The table gives band gaps for 9 crystals of two elements, calculated with r2SCAN in VASP. Relaxation of the structures was done earlier, with HSE06+D3. Mean atomic masses come from the formulas, not from the calculations.

| crystal | structure | band gap (eV) | mean atomic mass (u) |
|---|---|---|---|
| HgO | C2/c | 1.66 | 108.3 |
| SnS2 | R-3m | 1.60 | 60.9 |
| Se2C | Pbcn | 2.54 | 56.7 |
| N2O | Pnma | 6.45 | 14.7 |
| CO2 | P4_2/mnm | 7.20 | 14.7 |
| Bi2Te3 | R-3m | 0.65 | 160.2 |
| Te2C | Pbcn | 1.19 | 89.1 |
| SnS2 | P6_3mc | 1.75 | 60.9 |
| CO2 | rutile | 7.20 | 14.7 |

Mean band gap: 5.63 eV for the 4 crystals that contain oxygen, 1.55 eV for the others. Where the mean atomic mass is higher, the band gap is mostly smaller. HgO and SnS2 (R-3m) go against this tendency. The mean atomic mass of HgO is 108.3 u and that of SnS2 (R-3m) is 60.9 u, but the band gap of HgO, 1.66 eV, is larger than that of SnS2 (R-3m), 1.60 eV.